### Crystals that contain tin: density, volume per atom and density of states near the Fermi level

The table below gives calculated density, volume per atom and density of states near the Fermi level for 13 crystals that contain tin, obtained with r2SCAN as implemented in VASP 6.6.1. Mean atomic mass depends only on the formula, so it is listed as given rather than computed.

<table>
<tr><th>crystal</th><th>mean atomic mass (u)</th><th>density (g/cm³)</th><th>volume per atom (Å³)</th><th>DOS within 0.2 eV of the Fermi level (states/eV per atom)</th></tr>
<tr><td>MgSn3S4 (Pm-3m)</td><td>64</td><td>4.602</td><td>22.942</td><td>0.02</td></tr>
<tr><td>SnBiO4 (I-4m2)</td><td>65</td><td>7.007</td><td>15.471</td><td>0.26</td></tr>
<tr><td>Zr2Ge2SnC (I-4m2)</td><td>76</td><td>5.355</td><td>23.693</td><td>0.38</td></tr>
<tr><td>NaSn2As2 (R-3m)</td><td>82</td><td>5.261</td><td>25.896</td><td>0.29</td></tr>
<tr><td>Cu2AgPd3Sn2 (Pm)</td><td>99</td><td>10.352</td><td>15.873</td><td>0.34</td></tr>
<tr><td>SiSn2Pb (P-4m2)</td><td>118</td><td>6.058</td><td>32.396</td><td>0.08</td></tr>
<tr><td>Ni3Sn2Bi2 (C2/m)</td><td>119</td><td>10.233</td><td>19.276</td><td>0.43</td></tr>
<tr><td>HgSnSe2 (R-3m)</td><td>119</td><td>7.861</td><td>25.203</td><td>0.39</td></tr>
<tr><td>ZrSnTe4 (Cmmm)</td><td>120</td><td>5.755</td><td>34.644</td><td>0.44</td></tr>
<tr><td>Cd3SnTe4 (P4/mmm)</td><td>121</td><td>6.892</td><td>29.103</td><td>0.22</td></tr>
<tr><td>AuSn4 (I4_1/a)</td><td>134</td><td>8.519</td><td>26.189</td><td>0.48</td></tr>
<tr><td>NiAuSnBi (P3m1)</td><td>146</td><td>11.498</td><td>21.062</td><td>0.45</td></tr>
<tr><td>SnBi (Cmce)</td><td>164</td><td>9.144</td><td>29.755</td><td>0.50</td></tr>
</table>

There is a broad tendency for a higher density of states near the Fermi level to go with a higher mean atomic mass. One counter-example is Zr2Ge2SnC, whose density of states near the Fermi level of 0.38 states/eV per atom is higher than the 0.22 states/eV per atom of Cd3SnTe4. Even so, its mean atomic mass is lower, at 76 u compared with 121 u. At 0.50 states/eV per atom, the density of states near the Fermi level of SnBi is the highest in the table, whereas that of MgSn3S4, at 0.02 states/eV per atom, is the lowest.